Crystals of space group R-3m that contain phosphorus: minimum direct gap and volume per atom

The table holds 9 crystals of space group R-3m that contain phosphorus. It lists their minimum direct gap and volume per atom. SIESTA 5.4.2 was used to compute these with LDA.

```
crystal  minimum direct gap (eV)  volume per atom (Å³)
Mg6As3P                    0.670                 22.76
CaP2C                      0.508                 25.35
Sr3P2O8                    5.838                 12.10
Ca3P2O8                    5.552                 10.80
Pb3P2O8                    3.553                 12.84
K4ZnP2                     1.096                 31.48
Ba3P2O8                    5.395                 13.83
Ba2PCl                     1.077                 32.92
Li4PCl                     0.583                 17.13
```

The largest minimum direct gap belongs to Sr3P2O8, with 5.838 eV. The smallest belongs to CaP2C, with 0.508 eV. The minimum direct gap mostly falls as the volume per atom grows. A few crystals may break this pattern. Compare K4ZnP2 with Li4PCl. The volume per atom is larger for K4ZnP2, at 31.48 Å³ against 17.13 Å³. The minimum direct gap of K4ZnP2, 1.096 eV, is nevertheless larger than that of Li4PCl, 0.583 eV. Consider the 4 crystals that contain oxygen. On average their minimum direct gap is 5.085 eV. The other crystals average 0.787 eV. Only one element differs along Ca3P2O8 5.552 eV, Sr3P2O8 5.838 eV, Ba3P2O8 5.395 eV. It moves down its group. The minimum direct gap does not follow a single direction.